**On the Young's modulus, longitudinal speed of sound and mean nearest-neighbour distance of crystals that contain yttrium**

For 16 crystals that contain yttrium I calculated the Young's modulus, longitudinal speed of sound and mean nearest-neighbour distance with PET-OMat-S, using UPET 0.3.1, and the following table sets out the results.

```
crystal             Young's modulus (GPa)  longitudinal speed of sound (km/s)  mean nearest-neighbour distance (Å)
ErYCdHg (F-43m)                      66.3                               3.183                                 3.22
YGaN2 (P-4m2)                        94.8                               5.652                                 2.09
YGaSb2 (C222_1)                      78.3                               3.891                                 2.90
YHg (R-3m)                           59.4                               3.141                                 3.17
YSc2AlN4 (Cm)                       277.1                               8.294                                 2.15
YVPb2O6 (Amm2)                       52.8                               3.512                                 2.01
YZn4Al8 (I4/mmm)                     41.4                               4.681                                 2.69
Y4Ti2MnCuO12 (P-1)                  170.1                               6.691                                 2.03
YGaInAs3 (C2/m)                      56.3                               3.833                                 2.78
YSc8AlN10 (Cmmm)                    346.6                               9.344                                 2.22
YAs (rock salt)                     119.4                               5.020                                 2.92
CaYFe2O5 (P4/mmm)                   124.3                               6.262                                 2.11
YSc2GaN4 (P1)                       240.0                               7.279                                 2.14
Y3TiO6 (P-62m)                       83.4                               6.090                                 2.07
Lu2YCd3 (P-3m1)                      74.6                               3.375                                 3.17
LaYNi2C4 (Pmm2)                     188.5                               6.245                                 1.86
```

I find the highest Young's modulus for YSc8AlN10, at 346.6 GPa, and the lowest for YZn4Al8, at 41.4 GPa. On the whole, crystals with a higher longitudinal speed of sound also have a higher Young's modulus, though the rule is not strict. Not every pair fits. For YZn4Al8 and ErYCdHg the longitudinal speed of sound is 4.681 km/s and 3.183 km/s, the Young's modulus 41.4 GPa and 66.3 GPa, so YZn4Al8 has the lower Young's modulus in spite of its higher longitudinal speed of sound. Splitting the table into the 3 crystals that contain scandium and the rest, I find mean values of Young's modulus of 287.9 GPa and 93.0 GPa. Keep in mind that some of these crystals exist only on paper, and calculations like these do not show which of them can be made.